The table lists 15 crystals that contain silver with their mean nearest-neighbour distances, calculated with PBE in CP2K. The mean atomic mass was obtained from the chemical formula rather than from the calculations.

```
crystal               mean nearest-neighbour distance (Å)  mean atomic mass (u)
AgMo2BiO8 (I-4)                                     1.919                 53.06
InAgSi2O6 (I-42m)                                   1.937                 37.49
CuAg3O2 (R-3m)                                      1.977                 69.86
LiAgF2 (I-42d)                                      2.016                 38.20
LiAgO (half-Heusler)                                2.350                 43.60
AgGaS2 (I-42d)                                      2.385                 60.43
AgS3 (Im-3m)                                        2.607                 51.01
TaCo2Ag (P4/mmm)                                    2.624                101.67
InAgSe2 (I-42d)                                     2.663                 95.16
CuAgRu2 (P2/m)                                      2.689                 93.39
Al2CuAg (P2/m)                                      2.708                 56.34
InAgS2 (R-3m)                                       2.709                 71.70
Mg2Zn2AgAu (P-6m2)                                  2.741                 80.70
Ti4Ag3Ir (P4/mmm)                                   2.747                 88.41
AgAuSn2 (P-6m2)                                     2.871                135.56
```

Among these crystals, AgMo2BiO8 has the smallest mean nearest-neighbour distance, 1.919 Å, while that of AgAuSn2 is largest, 2.871 Å. A larger mean nearest-neighbour distance tends to go with a higher mean atomic mass in this table. AgS3 and CuAg3O2 go against this tendency: AgS3 has the larger mean nearest-neighbour distance (2.607 Å against 1.977 Å), yet its mean atomic mass, 51.01 u, is lower than that of CuAg3O2, 69.86 u. InAgS2 and TaCo2Ag form a further exception: InAgS2 has the larger mean nearest-neighbour distance (2.709 Å against 2.624 Å), yet its mean atomic mass of 71.70 u is lower than the 101.67 u of TaCo2Ag. The mean nearest-neighbour distance is 2.607 Å for AgS3 and 2.624 Å for TaCo2Ag, nearly the same. The mean atomic mass, however, is 51.01 u for AgS3 and 101.67 u for TaCo2Ag.